**Calculated density and formation energy of crystals that contain selenium**

For 7 crystals that contain selenium, the density and formation energy were calculated with PBEsol using GPAW, and the results are collected in the following table. The mean atomic mass is derived from the composition given by the formula, not from any calculation.

```
crystal              density (g/cm³)  mean atomic mass (u)  formation energy (eV/atom)
Hg3PtTeSe3 (P4/mmm)           10.786                145.17                       −0.04
PdPtTe2Se2 (P2/m)              9.052                119.11                       −0.37
Pb6Te3Se2S (P3m1)              6.457                151.33                       −0.22
Sn3SeS2 (C2/c)                 5.659                 83.20                       −0.45
AlGaSe3 (R32)                  5.304                 66.72                       −0.62
SrMgSe2 (R-3m)                 4.523                 67.47                       −1.62
Li2VSe2 (P-4m2)                3.565                 44.55                       −0.76
```

The formation energy ranges from −1.62 eV/atom for SrMgSe2 to −0.04 eV/atom for Hg3PtTeSe3. The density and the formation energy tend to rise together: most crystals with a higher density also have a higher formation energy. A case that does not fit is that of PdPtTe2Se2 and Pb6Te3Se2S. The density is 9.052 g/cm³ for PdPtTe2Se2 and 6.457 g/cm³ for Pb6Te3Se2S, and the formation energy is −0.37 eV/atom and −0.22 eV/atom, so the crystal with the higher density here has the lower formation energy.